This table gives calculated values, not measured ones: the formation energy and mean nearest-neighbour distance of 6 crystals that contain tantalum, obtained with PBE in Quantum ESPRESSO 7.5.

```
crystal    structure  formation energy (eV/atom)  mean nearest-neighbour distance (Å)
Ba2TaMnO6     P4/mmm                       −2.68                               2.1608
HfTaC2          P2/m                       −0.86                               2.2614
Ta2Al3Ru3       Pmmm                       −0.44                               2.6640
Li2TaNbO6       P4/m                       −2.54                               2.0646
TaVO5         P4/nmm                       −2.61                               1.7461
Ta2NbC3         Immm                       −0.65                               2.2318
```

Ta2Al3Ru3 has the highest formation energy in the table, at −0.44 eV/atom, and Ba2TaMnO6 the lowest, at −2.68 eV/atom. Crystals with a higher formation energy mostly have a larger mean nearest-neighbour distance as well. The tendency does not hold between Li2TaNbO6 and Ba2TaMnO6: the formation energy is −2.54 eV/atom for Li2TaNbO6 and −2.68 eV/atom for Ba2TaMnO6, but the mean nearest-neighbour distance is 2.0646 Å for Li2TaNbO6 and 2.1608 Å for Ba2TaMnO6, so Li2TaNbO6 has the smaller mean nearest-neighbour distance. The 3 crystals that contain oxygen have a mean formation energy of −2.61 eV/atom, the others a mean of −0.65 eV/atom.